### Table of elastic constant C11 and density for crystals of two elements

Using VASP 6.6.1 at the PBE level, the elastic constant C11 and density were obtained for 10 crystals of two elements. They are listed below.

```
crystal,C11 (GPa),density (g/cm³)
CuRe (P4/mmm),394.20,15.290
Ir2Sb (antifluorite),293.41,15.040
CuPd (CsCl type),173.42,10.301
RuSi (CsCl type),496.86,8.478
AlCu (CsCl type),103.79,5.598
ZnO (zinc blende),156.32,5.450
Ba2O3 (I4_1md),86.46,5.423
Si2Sn (P-3m1),121.14,3.834
K3As (P6_3/mmc),21.92,2.064
AlH3 (R-3c),72.59,1.457
```

Where the elastic constant C11 is higher, the density is mostly higher too. Compare RuSi with Ir2Sb: the elastic constant C11 is 496.86 GPa and 293.41 GPa respectively, so RuSi has the higher elastic constant C11, yet its density is lower (8.478 g/cm³ against 15.040 g/cm³). Of all the entries, RuSi has the highest elastic constant C11, at 496.86 GPa. The lowest is that of K3As, at 21.92 GPa.

Densities from PBE are usually a little low, because the volumes it gives are slightly larger than measured.